14 crystals that contain boron. Columns: volume per atom and density. Values calculated with PBEsol, run in VASP 6.6.1. Mean atomic mass: taken from the formula, not computed.

```
crystal     structure  volume per atom (Å³)  mean atomic mass (u)  density (g/cm³)
Ga2InBN4           Cm                10.816                  40.1              6.2
Y3MnB7           Cmcm                11.158                  36.1              5.4
CuAgB2H8         P3m1                 8.920                  16.8              3.1
Al2GaB2N5          Cm                 8.636                  21.5              4.1
B2SbP3           Cmcm                18.754                  39.4              3.5
In2BSb3         P-3m1                23.264                 101.0              7.2
CuBC4N4         P-43m                15.520                  17.8              1.9
CuBS2             R3m                14.280                  34.6              4.0
GaB3P2N2         Amm2                10.338                  24.0              3.9
Al3GaB2Sb6       P31m                25.021                  75.2              5.0
In2B2Sb3As       Pmm2                24.049                  86.4              6.0
Nb5SiB2        I4/mcm                13.909                  64.3              7.7
AlB3P4          P-4m2                13.500                  22.9              2.8
Na2AlBS4          I-4                19.250                  26.5              2.3
```

The largest volume per atom belongs to Al3GaB2Sb6 (25.021 Å³) and the smallest to Al2GaB2N5 (8.636 Å³). In most rows a higher mean atomic mass goes with a larger volume per atom. Ga2InBN4 and CuBC4N4 go against the trend. Mean atomic mass: 40.1 u and 17.8 u. Volume per atom: 10.816 Å³ and 15.520 Å³, so the volume per atom of Ga2InBN4 is smaller.